Using VASP 6.6.1 with PBE, minimum optical phonon frequency and maximum zone-centre phonon frequency without LO shift were computed for 10 crystals of space group P-6m2 that contain carbon, and these values make up the table below. Keep in mind that the mean atomic mass follows from the formula alone.

| crystal | min. optical phonon at Γ (cm⁻¹) | mean atomic mass (u) | max. phonon at Γ, no LO shift (cm⁻¹) |
|---|---|---|---|
| Ta2CN | 126.09 | 96.98 | 667.95 |
| ZrWC2 | 160.06 | 74.77 | 726.05 |
| HfNbC2 | 150.19 | 73.85 | 669.76 |
| VWC2 | 242.51 | 64.70 | 739.08 |
| In2CO | 106.41 | 64.41 | 440.38 |
| TaVC2 | 246.71 | 63.98 | 769.16 |
| InBC | -114.23 | 45.88 | 712.27 |
| NbVC2 | 275.91 | 41.97 | 743.20 |
| KCdCO3F | -233.32 | 32.93 | 1415.16 |
| SiC | 172.59 | 20.05 | 857.93 |

Reading down the column, KCdCO3F has the highest maximum zone-centre phonon frequency without LO shift, 1415.16 cm⁻¹, and In2CO the lowest, 440.38 cm⁻¹. If the rows are compared pairwise, the one with the higher mean atomic mass usually has the lower maximum zone-centre phonon frequency without LO shift. ZrWC2 runs against this trend. Its mean atomic mass is higher than that of In2CO (74.77 u against 64.41 u), yet its maximum zone-centre phonon frequency without LO shift is higher (726.05 cm⁻¹ against 440.38 cm⁻¹). Negative entries in the table of phonon frequencies should be read as imaginary frequencies. Their presence shows that the structure is not stable in the form given.